### Calculated volume per atom and net spin moment per atom of crystals of space group R3m

Below are 16 crystals of space group R3m with their volume per atom and net spin moment per atom, all computed with PBE using VASP.

```
crystal,volume per atom (Å³),net moment per atom (μB)
Ti2Cr2MoN5,9.4,0.45
FeSi4B5,11.4,0.00
CaCdFe4O8,11.9,0.57
LiFe3Co3SiGe3,12.3,0.54
HfMn2Ru9,14.0,0.03
La2VFe16,14.1,1.79
Sr3MgNi14,14.6,0.28
Nb13Mn8Al9,15.4,0.00
Y2MnCr5,15.5,0.00
Ti13Ta9Ni8,16.0,0.00
Mn2CoAuSb2,19.1,1.34
Mg16Al12Ni,19.5,0.00
YZr4Ni5Sn5,19.9,0.00
Ni4SnAs10,20.5,0.00
VGe2Pb,22.0,0.58
CrAgTe2,26.5,0.75
```

Close in net spin moment per atom (0.57 μB, 0.58 μB), CaCdFe4O8 and VGe2Pb are clearly apart in volume per atom (11.9 Å³, 22.0 Å³). No consistent trend links net spin moment per atom and volume per atom in these data. PBE usually gives volumes slightly larger than measured, and so densities slightly too low.